**Results for point defects in crystals that contain gallium: density of states near the Fermi level, distance to the site's neighbours and change in volume per atom**

For 6 point defects in crystals that contain gallium, the density of states near the Fermi level, distance to the site's neighbours and change in volume per atom were calculated with LAK, using VASP, and are collected in the table.

```
crystal    crystal structure                                           defect  DOS within 0.4 eV of the Fermi level (states/eV per atom)  mean distance to neighbours (Å)  change in volume (%)
Al2Ga4PN5               P3m1                                            20% O                                                      0.133                            1.987                  2.75
Al3GaPN3                P3m1                       In-doped, cell of 32 atoms                                                      0.051                            2.162                  2.02
HfGa2Ag               P4/mmm                                           25% Pt                                                      0.367                            2.895                 -1.45
Ga2Pt                 I4/mmm  25% Zn, −0.8% biaxial strain in the (001) plane                                                      0.351                            2.622                 -0.02
ZrGa3                 I4/mmm                                         16.7% Al                                                      0.285                            2.933                 -1.21
GaInAsN                 P3m1                       Sn-doped, cell of 32 atoms                                                      0.108                            2.734                  0.90
```

Where the change in volume per atom is larger, the density of states near the Fermi level is usually lower. An exception is seen for Al2Ga4PN5 with 20% O and In-doped Al3GaPN3: Al2Ga4PN5 with 20% O has the larger change in volume per atom of the two (2.75 % against 2.02 %), yet its density of states near the Fermi level is higher (0.133 states/eV per atom against 0.051 states/eV per atom). Of the listed crystals, HfGa2Ag with 25% Pt has the highest density of states near the Fermi level, at 0.367 states/eV per atom, and In-doped Al3GaPN3 the lowest, at 0.051 states/eV per atom. The 3 crystals that contain nitrogen have a mean density of states near the Fermi level of 0.097 states/eV per atom, against 0.334 states/eV per atom for the remaining crystals.